## Maximum shift of a host atom, gap between filled and empty levels and outward shift of the neighbours of point defects in crystals that contain selenium

The maximum shift of a host atom, gap between filled and empty levels and outward shift of the neighbours given here for 13 point defects in crystals that contain selenium came from PBE+D3(BJ) calculations run in GPAW 26.7.0.

| crystal | crystal structure | defect | max. shift of a host atom (Å) | gap between filled and empty levels (eV) | mean outward shift of neighbours (Å) |
|---|---|---|---|---|---|
| W4Se7S | P3m1 | Se vacancy (site 3 of 7), cell of 35 atoms | 0.09 | 0.56 | −0.08 |
| Zr2SeS3 | P3m1 | Se-on-S antisite (site 1 of 3), cell of 24 atoms | 0.04 | 0.35 | 0.03 |
| W4TeSe7 | P3m1 | W vacancy (site 2 of 4), cell of 35 atoms | 0.05 | 0.00 | −0.02 |
| Ga2TeSe | P3m1 | Se vacancy (site 2 of 2), cell of 31 atoms | 0.57 | 0.11 | −0.11 |
| Mo2SeS3 | Pmn2_1 | S-on-Se antisite, cell of 24 atoms | 0.02 | 0.77 | −0.02 |
| GaIn3Se4 | P3m1 | In-on-Ga antisite (site 2 of 2), cell of 48 atoms | 0.15 | 0.33 | 0.14 |
| GaSe | R3m | Se-on-Ga antisite (site 2 of 2), −1% biaxial strain in the (0001) plane, cell of 28 atoms | 0.34 | 0.00 | 0.20 |
| MoSe2 | P6_3/mmc | Se vacancy, cell of 23 atoms | 0.06 | 0.22 | −0.05 |
| Ga4Te2SeS | P3m1 | Ga vacancy (site 4 of 4), cell of 31 atoms | 1.21 | 0.00 | −0.57 |
| GaInSeS | P3m1 | In vacancy (next to 1 In and 3 S), cell of 47 atoms | 1.37 | 0.00 | −0.78 |
| Ga4Se3S | P3m1 | S vacancy, −2.4% biaxial strain in the (0001) plane, cell of 31 atoms | 0.19 | 0.44 | −0.19 |
| Hf3Se5S | P3m1 | Se-on-S antisite, cell of 36 atoms | 0.04 | 0.24 | 0.03 |
| MoSeS | P-6m2 | Se-on-S antisite, cell of 24 atoms | 0.03 | 0.68 | 0.03 |

- Of the crystals in the table, 3 contain molybdenum. Their mean gap between filled and empty levels was 0.56 eV, against 0.20 eV for the others.
- Where the gap between filled and empty levels was larger, the maximum shift of a host atom was mostly smaller.
- The S vacancy in Ga4Se3S and the W vacancy in W4TeSe7 did not fit this. The gap between filled and empty levels of the S vacancy in Ga4Se3S was larger (0.44 eV against 0.00 eV), but its maximum shift of a host atom, 0.19 Å, was larger than the 0.05 Å of the W vacancy in W4TeSe7.
- The Se vacancy in W4Se7S compared with the Se-on-S antisite in Hf3Se5S is an exception too. Although the gap between filled and empty levels of the Se vacancy in W4Se7S is larger (0.56 eV against 0.24 eV), its maximum shift of a host atom is larger: 0.09 Å against 0.04 Å.